Table of mean nearest-neighbour distance, band gap, shear modulus and elastic constant C44 for crystals that contain lanthanum

Below are 11 crystals that contain lanthanum. For each, the mean nearest-neighbour distance, band gap, shear modulus and elastic constant C44 were calculated with PBE+D3(BJ), using VASP.

| crystal | structure | mean nearest-neighbour distance (Å) | band gap (eV) | shear modulus (GPa) | C44 (GPa) |
|---|---|---|---|---|---|
| LaAs | rock salt | 3.06 | 0.0 | 42.37 | 28.30 |
| La3Sn | Cu3Au type | 3.51 | 0.0 | 27.14 | 34.62 |
| La3Pb | Cu3Au type | 3.54 | 0.0 | 24.58 | 32.12 |
| La3In | Cu3Au type | 3.53 | 0.0 | 21.11 | 26.61 |
| LaYGeI2 | R3m | 3.06 | 0.2 | 15.82 | 11.55 |
| LaGaTe3 | P3m1 | 2.84 | 0.3 | 13.73 | 14.61 |
| LaAlTe3 | P3m1 | 2.81 | 0.5 | 13.80 | 12.74 |
| LaScTe3 | P3m1 | 2.89 | 1.0 | 4.75 | 2.44 |
| La2Se3 | R-3m | 2.93 | 1.8 | 11.47 | 5.67 |
| LaTeCl | P6_3mc | 3.00 | 2.2 | 17.02 | 21.24 |
| LaIO | P4/nmm | 2.75 | 3.2 | 23.81 | 18.36 |

On the whole, the elastic constant C44 is higher where the shear modulus is higher. This is a tendency, not a law. Compare LaYGeI2 and LaGaTe3. The shear modulus of LaYGeI2 is higher, at 15.82 GPa against 13.73 GPa. Yet its elastic constant C44 is lower: 11.55 GPa against 14.61 GPa. Of all entries, La3Sn has the highest elastic constant C44 (34.62 GPa). At the other end stands LaScTe3, with 2.44 GPa. We may divide the table into two groups. The 4 crystals that contain tellurium have a mean elastic constant C44 of 12.76 GPa. The others have one of 22.46 GPa.